**Electron affinity, band gap and ionisation energy of films that contain germanium**

This table covers 9 films that contain germanium. For each crystal it gives electron affinity, band gap and ionisation energy. The values come from rSCAN calculations run in GPAW 26.7.0. PBEsol was used for an earlier relaxation of the crystal structures.

```
crystal         crystal structure                               film  electron affinity (eV)  band gap (eV)  ionisation energy (eV)
GeS2(110)                   I-42d                              9.8 Å                    4.70          2.263                     7.0
Ge4Br(111)                      –  13 Å, H-capped, Br at the surface                    5.23          0.511                     5.7
BeGeAs2(11-20)               P3m1                              9.5 Å                    4.75          0.607                     5.4
Ge3Sn(11-20)                 P3m1                    6.2 Å, H-capped                    3.17          2.030                     5.2
Mg4Be2Ge3(111)                  –            11 Å, Be at the surface                    4.54          0.594                     5.1
Si2Ge(11-20)                 P3m1                    7.8 Å, H-capped                    3.39          1.453                     4.8
Ge4H(111)                       –   13 Å, H-capped, H at the surface                    3.98          0.648                     4.6
SiGe(110)             zinc blende                   15.7 Å, H-capped                    3.54          1.087                     4.6
Mg2Ge(111)                      –            11 Å, Mg at the surface                    2.68          0.782                     3.5
```

Of all crystals in the table, GeS2(110) has the highest ionisation energy, with 7.0 eV. Mg2Ge(111) has the lowest, with 3.5 eV. As a rule, the ionisation energy is higher in crystals whose electron affinity is larger. The tendency does not hold for every pair. For Ge4H(111), the electron affinity is larger than for Ge3Sn(11-20) (3.98 eV and 3.17 eV), but the ionisation energy is lower (4.6 eV and 5.2 eV).